# Results for point defects in crystals that contain gallium: outward shift of the neighbours, maximum shift of a host atom and defect formation energy

The outward shift of the neighbours, maximum shift of a host atom and defect formation energy reported here for 14 point defects in crystals that contain gallium are calculated values. They were obtained with the unnamed plane-wave code, using r2SCAN.

```
crystal        crystal structure                                             defect  mean outward shift of neighbours (Å)  max. shift of a host atom (Å)  defect formation energy (eV)
Sc8Al2GaInN12                P-1          N vacancy (site 6 of 6), cell of 23 atoms                                 0.060                          0.066                           4.7
GaInTe2                   P4/mmm                       Ga vacancy, cell of 31 atoms                                 0.080                          0.086                           0.3
GaCuHg2Se4                 I-42m                Cu-on-Ga antisite, cell of 32 atoms                                -0.041                          0.087                           1.6
GaBO3                       R-3c                 B-on-Ga antisite, cell of 40 atoms                                -0.054                          0.208                           1.8
Al2GaInN4                  P-42m                In-on-Al antisite, cell of 32 atoms                                 0.213                          0.213                           3.2
Ga3InAs4                    Amm2         Ga vacancy (site 2 of 2), cell of 31 atoms                                -0.149                          0.222                           3.7
ScAlGaInO6                    R3                Al-on-In antisite, cell of 40 atoms                                -0.167                          0.224                          -3.2
ScGaCu2O4                  P-3m1                       Ga vacancy, cell of 31 atoms                                 0.188                          0.229                           6.9
GaInCu2O4                  P-3m1                       Ga vacancy, cell of 31 atoms                                 0.203                          0.238                           6.7
GaInN2                        Cm         Ga vacancy (site 2 of 3), cell of 35 atoms                                 0.283                          0.336                           7.3
GaB6As                        C2  As-on-Ga antisite (site 1 of 2), cell of 32 atoms                                 0.028                          0.516                          -1.0
GaInAsP                     Pmm2                       As vacancy, cell of 31 atoms                                -0.176                          0.537                           2.9
Ga4In2Sb3P3                 Pmm2         Ga vacancy (next to 4 P), cell of 23 atoms                                -0.278                          0.573                           3.7
AlGaPN                      Pmm2                       Al vacancy, cell of 31 atoms                                 0.344                          0.634                           4.2
```

The maximum shift of a host atom ranges from 0.066 Å for the N vacancy in Sc8Al2GaInN12 to 0.634 Å for the Al vacancy in AlGaPN. A systematic dependence of the maximum shift of a host atom on the defect formation energy cannot be identified from these data. When the crystals are divided according to whether they contain phosphorus, the mean maximum shift of a host atom is 0.581 Å for the 3 that do and 0.220 Å for those that do not. The defects considered carry no charge, and the pure elements were taken as the reservoirs for exchanged atoms.